**On the density and volume per atom of crystals that contain aluminium**

For 11 crystals that contain aluminium, the density and volume per atom were calculated with GFN1-xTB, using tblite 0.8.0. The results are collected in the following table. No calculation was needed for the mean atomic mass, which was obtained from the formula of each crystal.

```
crystal     structure  density (g/cm³)  volume per atom (Å³)  mean atomic mass (u)
AlB5N6           P31m            3.390                 6.738                  13.8
Al8P7N            R3m            2.267                20.448                  27.9
Al3GaBAs5         R3m            4.284                20.780                  53.6
Al8As5P3           Pm            3.297                21.509                  42.7
Al3GaAs3P        Pmm2            3.838                21.978                  50.8
Al7InP8           R3m            2.588                22.111                  34.5
Al4InAs3P2        R3m            3.784                22.355                  50.9
Al5Ga3As8        P3m1            4.349                22.514                  59.0
AlGa6InP8          Pm            3.703                22.642                  50.5
AlGa4SbAs4      I-4m2            4.925                24.525                  72.7
AlIn2P3          P3m1            3.930                24.615                  58.3
```

- As a tendency, the mean atomic mass increased along with the density across the table.
- An exception was found in AlB5N6 and Al7InP8. Although the density was higher for AlB5N6 (3.390 g/cm³) than for Al7InP8 (2.588 g/cm³), the mean atomic mass of AlB5N6 was lower: 13.8 u against 34.5 u.
- Although the atoms of Al7InP8 were heavier on average than those of AlB5N6, Al7InP8 had the lower density. This was because each atom occupied more space, 22.111 Å³ compared with 6.738 Å³, and density is mean atomic mass over volume per atom.
- The 5 crystals that contain gallium had a mean density of 4.220 g/cm³, the others one of 3.209 g/cm³.
- The highest density in the table was that of AlGa4SbAs4, 4.925 g/cm³, and the lowest was that of Al8P7N, 2.267 g/cm³.